We collect here the distance to the site's neighbours and change in volume per atom of 7 point defects in crystals that contain tin. Each value was computed with revPBE+D3(BJ) using CP2K 2026.2.

```
crystal    crystal structure                                               defect  mean distance to neighbours (Å)  change in volume (%)
Sn2SeS3                 P3m1                                             12.5% Al                           2.5175                 −2.03
Sn2TeS3                 P3m1                            P-doped, cell of 24 atoms                           2.5777                 −1.68
SnO                   P4/nmm                            F-doped, cell of 32 atoms                           2.4139                 −1.03
CuAu2Sn3               P-31m                                             12.5% Ga                           2.7756                  0.65
Sn2TeSeS2               P3m1  12.5% Bi, −0.75% biaxial strain in the (0001) plane                           2.9276                  1.13
GeSn                    P3m1                                             6.25% Bi                           2.8256                  1.30
SiSn3O8                  R-3                            F-doped, cell of 24 atoms                           2.1875                  6.23
```

Sn2TeSeS2 with 12.5% Bi shows the largest distance to the site's neighbours in the table, with 2.9276 Å. F-doped SiSn3O8 lies at the other end, with 2.1875 Å. The table shows no clear relation between the distance to the site's neighbours and the change in volume per atom.